**Films that contain oxygen: ionisation energy, band gap and electron affinity**

We calculated the ionisation energy, band gap and electron affinity of 10 films that contain oxygen. The method was PBE+D3, and the program was SIESTA 5.4.2. Before these calculations, all structures had been relaxed with PBE.

| crystal | crystal structure | film | ionisation energy (eV) | band gap (eV) | electron affinity (eV) |
|---|---|---|---|---|---|
| CsClO4(001) | F-43m | 8.1 Å | 6.840 | 5.652 | 1.19 |
| SiO2(110) | C222_1 | 4.4 Å | 8.345 | 5.552 | 2.79 |
| CaLaAlO4(100) | I4mm | 7.5 Å | 4.734 | 3.632 | 1.10 |
| Al2O3(10-11) | R-3c | 4.0 Å | 7.067 | 3.306 | 3.76 |
| Mg4CdO5(010) | Immm | 4.4 Å | 4.997 | 2.213 | 2.78 |
| MgZnO2(11-20) | P3m1 | 8.2 Å | 5.458 | 2.173 | 3.29 |
| AlInO3(010) | Cc | 9.2 Å | 6.509 | 1.994 | 4.52 |
| Ga2O3(100) | C2/m | 6.1 Å | 6.996 | 1.989 | 5.01 |
| SnO2(0001) | P3_221 | 8.5 Å | 7.409 | 1.782 | 5.63 |
| Ca2PbO4(010) | Pbam | 19.8 Å | 4.911 | 1.496 | 3.41 |

SnO2(0001) has the largest electron affinity in the table, 5.63 eV. CaLaAlO4(100) has the smallest, 1.10 eV. The table shows a trend. When the band gap is larger, the electron affinity is mostly smaller. Compare Al2O3(10-11) and MgZnO2(11-20): band gap 3.306 eV and 2.173 eV, electron affinity 3.76 eV and 3.29 eV. Here the crystal with the larger band gap has the larger electron affinity, against the trend.